# Table of surface energy, work function, density of states near the Fermi level and mean nearest-neighbour distance for films with (010) faces

The table lists 8 films with (010) faces together with their surface energy, work function, density of states near the Fermi level and mean nearest-neighbour distance, as calculated with PBEsol in VASP.

```
crystal       crystal structure    film  surface energy (J/m²)  work function (eV)  DOS within 0.2 eV of the Fermi level (states/eV per atom)  mean nearest-neighbour distance (Å)
TiNiSi(010)                Pnma   5.4 Å                    2.8                 4.6                                                      1.306                                 2.34
WMo(010)                   Cmme   4.5 Å                    3.2                 4.6                                                      1.060                                 2.57
VMo3(010)                  Cmmm   8.8 Å                    3.0                 4.7                                                      0.874                                 2.60
VRuO4(010)               P2_1/c   7.2 Å                    1.3                 5.4                                                      0.704                                 1.84
PtSi(010)                  Pnma   3.6 Å                    1.4                 5.1                                                      0.625                                 2.43
HfPtSi2(010)             Pmn2_1  11.4 Å                    2.0                 3.9                                                      0.370                                 2.50
Al3Ni(010)                 Pnma  11.0 Å                    1.7                 3.9                                                      0.349                                 2.40
PdIrGe2(010)             Pmc2_1  12.4 Å                    1.7                 4.5                                                      0.226                                 2.45
```

On the whole, the mean nearest-neighbour distance follows the surface energy upward, although some crystals may not fit the trend. The trend does not hold for TiNiSi(010) compared with PdIrGe2(010). With 2.8 J/m² against 1.7 J/m², TiNiSi(010) has the higher surface energy, but its mean nearest-neighbour distance of 2.34 Å is smaller than that of PdIrGe2(010), which is 2.45 Å.